## Results for crystals that contain silicon: mean nearest-neighbour distance and transverse speed of sound

This table collects the mean nearest-neighbour distance and transverse speed of sound of 12 crystals that contain silicon. Each value was calculated in UPET with PET-OMat-S. The calculations say nothing about whether these crystals can all be made. Some of them exist only on paper.

| crystal | structure | mean nearest-neighbour distance (Å) | transverse speed of sound (km/s) |
|---|---|---|---|
| CdAg2SiTe4 | Aem2 | 2.671 | 1.5 |
| NiPdSi2 | P2_1 | 2.434 | 1.8 |
| CoMoSiGe | Pmm2 | 2.525 | 2.4 |
| RbLaSi4 | C222_1 | 2.680 | 2.5 |
| NiIrSiGe | Pmn2_1 | 2.392 | 2.6 |
| CoNi2PtSi2Ge2 | Pm | 2.341 | 2.7 |
| Si4Ge7Sn3 | R3m | 2.485 | 2.8 |
| TiCo2NiSi2 | P2_1/c | 2.327 | 3.1 |
| FeSi2 | fluorite | 2.339 | 3.2 |
| Si2Ge3SnN8 | Pm | 1.810 | 3.9 |
| TiSiC2 | R3m | 1.947 | 4.4 |
| CrSi2 | P6_422 | 2.471 | 5.2 |

A crystal with a larger mean nearest-neighbour distance usually has a lower transverse speed of sound, with some exceptions. The trend does not hold for CrSi2 and TiCo2NiSi2. Although the mean nearest-neighbour distance of CrSi2 is larger, at 2.471 Å compared with 2.327 Å, its transverse speed of sound is higher: 5.2 km/s against 3.1 km/s. With a mean nearest-neighbour distance of 2.485 Å for Si4Ge7Sn3 and 2.471 Å for CrSi2, the two crystals are almost equal in this respect. Their transverse speed of sound, however, is 2.8 km/s and 5.2 km/s.